# Crystals of four elements compared by shortest interatomic distance, density and volume per atom

Here we collect the shortest interatomic distance, density and volume per atom of 10 crystals of four elements. Every value was calculated with PBE, using the unnamed code.

\begin{tabular}{lrrrr}
\hline
crystal & structure & shortest distance (Å) & density (g/cm³) & volume per atom (Å³) \\
\hline
Cs2AgBiBr6 & Fm-3m & 2.85 & 4.66 & 37.81 \\
Cu2ZnSnSe4 & I-4 & 2.43 & 5.44 & 23.93 \\
Cu2ZnSnSe4 & I-42m & 2.43 & 5.44 & 23.92 \\
Cu2ZnSnS4 & I-4 & 2.32 & 4.46 & 20.43 \\
ZnCu2GeS4 & I-4 & 2.29 & 4.27 & 19.12 \\
Cs2AgBiF6 & Fm-3m & 2.28 & 5.33 & 21.71 \\
BaAg2GeS4 & I-42m & 2.25 & 4.74 & 24.25 \\
AlZnInO4 & R3m & 1.90 & 5.55 & 11.59 \\
SrVHO2 & P4/mmm & 1.86 & 4.95 & 11.52 \\
CaAlSiH & P3m1 & 1.75 & 2.29 & 17.46 \\
\hline
\end{tabular}

The shortest interatomic distance ranges from 1.75 Å for CaAlSiH up to 2.85 Å for Cs2AgBiBr6. If you sort the crystals by shortest interatomic distance, the volume per atom generally climbs along with it, if not at every single step. Not all crystals follow this pattern. The shortest interatomic distance is larger for Cu2ZnSnS4 (2.32 Å) than for BaAg2GeS4 (2.25 Å), whereas the volume per atom of Cu2ZnSnS4 (20.43 Å³) is smaller than that of BaAg2GeS4 (24.25 Å³). On average, the shortest interatomic distance is 2.46 Å for the 3 crystals that contain silver and 2.14 Å for the rest.

In general, PBE gives slightly too large volumes and therefore slightly too low densities.